Calculations with PBE+U in VASP 6.6.1 gave the formation energy, volume per atom and maximum atomic spin moment of 15 crystals that contain gadolinium shown in the table. Mean atomic mass is derived from the formula, not from the calculations.

```json
[
  {"crystal": "GdNi2B2", "structure": "C2/c", "formation energy (eV/atom)": -0.516, "volume per atom (Å³)": 12.39, "mean atomic mass (u)": 59, "max. spin moment of an atom (μB)": 6.90},
  {"crystal": "GdAl4Co", "structure": "Pmma", "formation energy (eV/atom)": -0.509, "volume per atom (Å³)": 17.27, "mean atomic mass (u)": 54, "max. spin moment of an atom (μB)": 6.93},
  {"crystal": "Ba2GdTaO6", "structure": "I4/m", "formation energy (eV/atom)": -3.567, "volume per atom (Å³)": 15.69, "mean atomic mass (u)": 71, "max. spin moment of an atom (μB)": 6.83},
  {"crystal": "Gd4ZnPt", "structure": "F-43m", "formation energy (eV/atom)": -0.500, "volume per atom (Å³)": 26.97, "mean atomic mass (u)": 148, "max. spin moment of an atom (μB)": 7.05},
  {"crystal": "Gd2Fe21B6", "structure": "Fm-3m", "formation energy (eV/atom)": -0.143, "volume per atom (Å³)": 11.08, "mean atomic mass (u)": 54, "max. spin moment of an atom (μB)": 7.07},
  {"crystal": "GdCoSi2Ge", "structure": "Cmmm", "formation energy (eV/atom)": -0.568, "volume per atom (Å³)": 17.34, "mean atomic mass (u)": 69, "max. spin moment of an atom (μB)": 6.91},
  {"crystal": "Gd3Pd4Si4", "structure": "Immm", "formation energy (eV/atom)": -0.898, "volume per atom (Å³)": 18.40, "mean atomic mass (u)": 92, "max. spin moment of an atom (μB)": 6.95},
  {"crystal": "Gd3GaPd5", "structure": "Imma", "formation energy (eV/atom)": -0.851, "volume per atom (Å³)": 20.20, "mean atomic mass (u)": 119, "max. spin moment of an atom (μB)": 6.93},
  {"crystal": "GdPt3Ge", "structure": "P4/nmm", "formation energy (eV/atom)": -0.857, "volume per atom (Å³)": 18.88, "mean atomic mass (u)": 163, "max. spin moment of an atom (μB)": 6.89},
  {"crystal": "Gd3InCu8", "structure": "P6_3/mmc", "formation energy (eV/atom)": -0.168, "volume per atom (Å³)": 17.58, "mean atomic mass (u)": 91, "max. spin moment of an atom (μB)": 7.03},
  {"crystal": "Gd4Zn5Ge6", "structure": "Cmc2_1", "formation energy (eV/atom)": -0.541, "volume per atom (Å³)": 20.74, "mean atomic mass (u)": 93, "max. spin moment of an atom (μB)": 6.90},
  {"crystal": "Gd2Zn2O5", "structure": "C2/c", "formation energy (eV/atom)": -2.781, "volume per atom (Å³)": 13.93, "mean atomic mass (u)": 58, "max. spin moment of an atom (μB)": 6.84},
  {"crystal": "LaGd2Co2", "structure": "R-3", "formation energy (eV/atom)": -0.074, "volume per atom (Å³)": 23.32, "mean atomic mass (u)": 114, "max. spin moment of an atom (μB)": 7.03},
  {"crystal": "GdYNi2P8", "structure": "I4/mmm", "formation energy (eV/atom)": -0.188, "volume per atom (Å³)": 18.55, "mean atomic mass (u)": 51, "max. spin moment of an atom (μB)": 7.00},
  {"crystal": "GdCo2Ni2B", "structure": "Cmm2", "formation energy (eV/atom)": -0.350, "volume per atom (Å³)": 12.49, "mean atomic mass (u)": 67, "max. spin moment of an atom (μB)": 6.95}
]
```

Among the crystals listed, maximum atomic spin moment is largest for Gd2Fe21B6 and smallest for Ba2GdTaO6, with 7.07 μB and 6.83 μB respectively. Maximum atomic spin moment and formation energy tend to rise together across the table. Gd3Pd4Si4 and GdNi2B2 do not follow this tendency. The maximum atomic spin moment of Gd3Pd4Si4 is larger (6.95 μB vs. 6.90 μB), yet its formation energy is lower than that of GdNi2B2 (-0.898 eV/atom vs. -0.516 eV/atom).